The density and Poisson's ratio in this table came from PET-MAD-S 1.6 calculations run in UPET, one for each of the 14 crystals of four elements.

```
crystal     structure  density (g/cm³)  Poisson's ratio
Cd3HgTe2S2       P3m1             5.90           0.3878
ZnAg2SnS4      Pmn2_1             4.76           0.3791
Cs2Pd2PtS4       Fmmm             5.44           0.3196
AlGaIn4N6          Cm             6.39           0.2968
AlIn4As2P3        R3m             4.72           0.2957
AlIn2Sb2P       I-4m2             4.92           0.2952
GaIn2Te2Se       Immm             6.48           0.2847
Al2GaIn3N6         Cm             5.92           0.2847
AlGaIn2Sb4      I-42m             5.27           0.2802
HfNbCN          P-6m2             9.16           0.2717
Zn2BeSeS2        Imm2             4.19           0.2644
Hf2Pt2SeS7         Cm             6.65           0.2631
Zr4AlSiN2       P-6m2             5.81           0.2313
Sc6AlInN8          Cm             4.90           0.1985
```

- The highest density in the table belonged to HfNbCN (9.16 g/cm³), and the lowest density belonged to Zn2BeSeS2 (4.19 g/cm³).
- Here Poisson's ratio did not follow density in either direction in any clear way.
- With almost equal densities (4.76 g/cm³ for ZnAg2SnS4, 4.72 g/cm³ for AlIn4As2P3), the two still differed clearly in Poisson's ratio, 0.3791 against 0.2957.

Calculations of this sort did not show which of these crystals can be made, and some of them have only ever existed on paper.